# Calculated distance to the site's neighbours, maximum gap near the Fermi level and change in volume per atom of point defects in crystals that contain lithium

The following table gathers 6 point defects in crystals that contain lithium. For each of them, the distance to the site's neighbours, maximum gap near the Fermi level and change in volume per atom were obtained by calculation with r2SCAN+D4 in the unnamed code.

| crystal | crystal structure | defect | mean distance to neighbours (Å) | max. gap near the Fermi level (eV) | change in volume (%) |
|---|---|---|---|---|---|
| LiAuS | Fddd | Zn-doped, cell of 24 atoms | 2.371 | 1.60 | -0.469 |
| LiO | P6_3/mmc | Mg-doped, cell of 32 atoms | 1.999 | 1.42 | 2.692 |
| LiAlO2 | P4_12_12 | 12.5% Mg | 2.000 | 5.09 | 3.172 |
| LiC2O2 | C2/m | P-doped, cell of 50 atoms | 1.517 | 1.16 | 3.339 |
| Li4HN | I4_1/a | Si-doped, cell of 60 atoms | 2.433 | 0.96 | 5.795 |
| Li2O | antifluorite | Cd-doped, cell of 48 atoms | 2.284 | 3.54 | 5.948 |

The largest maximum gap near the Fermi level in the table belongs to LiAlO2 with 12.5% Mg (5.09 eV), the smallest to Si-doped Li4HN (0.96 eV). For the crystals at hand, the maximum gap near the Fermi level does not follow the change in volume per atom in any recognisable way.